This table gives calculated outward shift of the neighbours, maximum shift of a host atom and defect formation energy for 19 point defects in crystals that contain zirconium. The method is PET-OMAD-S, and the calculations were done in UPET.

```
crystal,crystal structure,defect,mean outward shift of neighbours (Å),max. shift of a host atom (Å),defect formation energy (eV)
ZrHfAl4C5,R3m,"Al vacancy (site 1 of 4), cell of 32 atoms",0.04,0.1,6.4
Zr3CN2,I4/mmm,"Zr vacancy (next to 4 C and 2 N), cell of 29 atoms",0.07,0.1,6.1
ZrCu5,F-43m,"Zr vacancy, cell of 23 atoms",0.00,0.0,3.5
Zr2Rh3Mo,R-3m,"Zr vacancy, cell of 23 atoms",-0.04,0.4,3.1
ZrMo2,cubic Laves,"Mo vacancy, cell of 23 atoms",-0.08,0.1,2.9
ZrHfTi2N4,C2/m,"Zr vacancy, cell of 31 atoms",0.04,0.1,2.8
ZrSi2,Cmcm,"Si vacancy (next to 4 Si and 4 Zr), cell of 29 atoms",0.01,0.0,2.0
ZrO2,P2_1/c,"O vacancy (4-fold site), cell of 23 atoms",0.00,0.1,1.3
Zr2HfTiSi8,Cm,"Si vacancy (site 2 of 6), cell of 23 atoms",-0.05,0.2,1.2
ZrTa2C3,Pmmm,"C vacancy (site 1 of 4), cell of 23 atoms",0.08,0.1,1.0
ZrTaC2,R-3m,"Ta-on-Zr antisite, cell of 28 atoms",-0.05,0.0,0.8
ZrHfTiN3,P3m1,"Ti-on-Zr antisite, +1.5% biaxial strain in the (0001) plane, cell of 24 atoms",-0.06,0.1,0.3
ZrNbCN,P4/mmm,"C vacancy, +3.6% biaxial strain in the (001) plane, cell of 31 atoms",0.13,0.2,0.2
BaSrZrNbO6,F-43m,"Sr-on-Ba antisite, cell of 40 atoms",-0.03,0.0,0.1
ZrHfCN,R3m,"Zr-on-Hf antisite, +2% biaxial strain in the (0001) plane, cell of 28 atoms",0.02,0.0,0.0
ZrHf3Ti2N6,P2/m,"Zr-on-Hf antisite (site 1 of 2), cell of 24 atoms",0.04,0.0,-0.1
ZrPtGe2,Pmn2_1,"Pt-on-Ge antisite (9-fold site), cell of 32 atoms",-0.02,0.3,-0.1
Zr2HfAlC4,Pmmm,"C vacancy (next to 2 Al, 2 Hf and 2 Zr), cell of 31 atoms",0.16,0.2,-1.0
ZrTi2Pb3O9,Pm,"Zr-on-Pb antisite (4-fold site), cell of 30 atoms",0.03,0.8,-2.6
```

No clear trend links the maximum shifts of a host atom to the defect formation energies in these data.

These energies are for neutral defects. The pure elements serve as the source and sink of atoms.